### Mean nearest-neighbour distance and effective electron mass for a set of crystals of three elements

The values of mean nearest-neighbour distance and effective electron mass below were calculated, not measured. They cover 12 crystals of three elements and were obtained with PBEsol in Quantum ESPRESSO. The formula of each crystal fixes its mean atomic mass. The calculations play no part in it.

```
crystal           structure  mean nearest-neighbour distance (Å)  mean atomic mass (u)  electron mass (mₑ)
VInO3                   R-3                                1.760                    43               3.101
ScGaO3                 C2/m                                1.951                    33               0.437
GaHO2                Pmn2_1                                1.381                    26               0.290
CdPbSe2              P6_3mc                                2.694                   119               0.256
Mg3Hg2Te5             I-4m2                                2.798                   111               0.087
NaCdCl3    cubic perovskite                                2.780                    48               0.244
Cd5SeS4                 R3m                                2.535                    77               0.091
NaBO2                P2_1/c                                1.588                    16               0.601
Li6MgF8               Fm-3m                                1.994                    15               0.740
ZnCd2F6               P-3m1                                2.208                    45               0.373
ScNbO4                   Pc                                1.977                    34               1.621
Sc3InN4                C2/m                                2.217                    38               0.477
```

The effective electron mass and the mean nearest-neighbour distance tend to move in opposite directions. The tendency does not hold for Li6MgF8 and GaHO2. Li6MgF8 has a larger effective electron mass (0.740 mₑ vs. 0.290 mₑ). Its mean nearest-neighbour distance is nonetheless larger (1.994 Å vs. 1.381 Å). The 5 crystals that contain oxygen have a mean effective electron mass of 1.210 mₑ. The others average 0.324 mₑ.